Calculated band gap, effective hole mass and effective electron mass of crystals of space group Pm

The table lists the band gap, effective hole mass and effective electron mass of 9 crystals of space group Pm. All values were calculated with LDA in CP2K 2026.2.

```
crystal,band gap (eV),hole mass (mₑ),electron mass (mₑ)
ZnCd3Se4,0.497,0.158,0.052
Sc2AlGa4InAs8,0.503,0.210,0.071
Zn5HgSe6,0.566,0.163,0.059
Zn2CdHgS4,0.677,0.228,0.091
GaIn2BN4,0.810,0.300,0.162
Zn4TeSeS2,0.895,0.307,0.126
Sc2GaAsN4,1.234,1.227,0.474
CdSiH2O4,2.320,1.208,0.348
Al2GaBN4,3.981,0.714,0.382
```

Crystals with a larger effective electron mass mostly have a larger effective hole mass as well. The tendency has exceptions. GaIn2BN4 and Zn4TeSeS2 do not fit the tendency. The effective electron mass is 0.162 mₑ for GaIn2BN4 and 0.126 mₑ for Zn4TeSeS2. The effective hole mass is 0.300 mₑ for GaIn2BN4 and 0.307 mₑ for Zn4TeSeS2, so the effective hole mass of GaIn2BN4 is smaller.

The largest effective electron mass here is 0.474 mₑ, for Sc2GaAsN4. The smallest is 0.052 mₑ, for ZnCd3Se4. Averaged over the 3 crystals that contain nitrogen, the effective electron mass is 0.339 mₑ. Averaged over all others, it is 0.124 mₑ.

As a rule, LDA underestimates band gaps compared with measurement.